Computed bulk modulus, density and mean nearest-neighbour distance in a set of crystals that contain nickel

For 11 crystals that contain nickel, the bulk modulus, density and mean nearest-neighbour distance were calculated with MACE-MPA-0, using MACE. The results are given in the following table.

\begin{tabular}{lrrrr}
\hline
crystal & structure & bulk modulus (GPa) & density (g/cm³) & mean nearest-neighbour distance (Å) \\
\hline
TiAlCoNi & P4mm & 166.18 & 6.3 & 2.51 \\
Ni5Si3Ge2 & C2/m & 133.54 & 6.7 & 2.34 \\
ZnInCdNi & P4mm & 75.63 & 8.4 & 2.78 \\
Fe2Co3Ni3 & P4mm & 178.04 & 8.6 & 2.51 \\
NiPd3Ge4 & Cc & 115.75 & 8.8 & 2.48 \\
NiPd6PtSi4Ge4 & Cm & 130.16 & 8.8 & 2.45 \\
FeCo2Ni2Ru & Pm & 187.91 & 9.3 & 2.50 \\
Fe3CoNi4Pd4 & Pmm2 & 181.31 & 9.5 & 2.60 \\
MnNiPdPt & P2/m & 172.48 & 12.1 & 2.68 \\
CoNiPdPt & P2/m & 201.02 & 12.8 & 2.65 \\
NiPtRu2 & C2/m & 258.40 & 13.8 & 2.62 \\
\hline
\end{tabular}

A higher density mostly goes together with a higher bulk modulus in this table. Against the tendency, NiPd3Ge4 shows a higher density than TiAlCoNi (8.8 g/cm³ against 6.3 g/cm³) together with a lower bulk modulus (115.75 GPa against 166.18 GPa). Averaged over the 3 crystals that contain germanium, the bulk modulus is 126.48 GPa, against 177.62 GPa for the remaining crystals.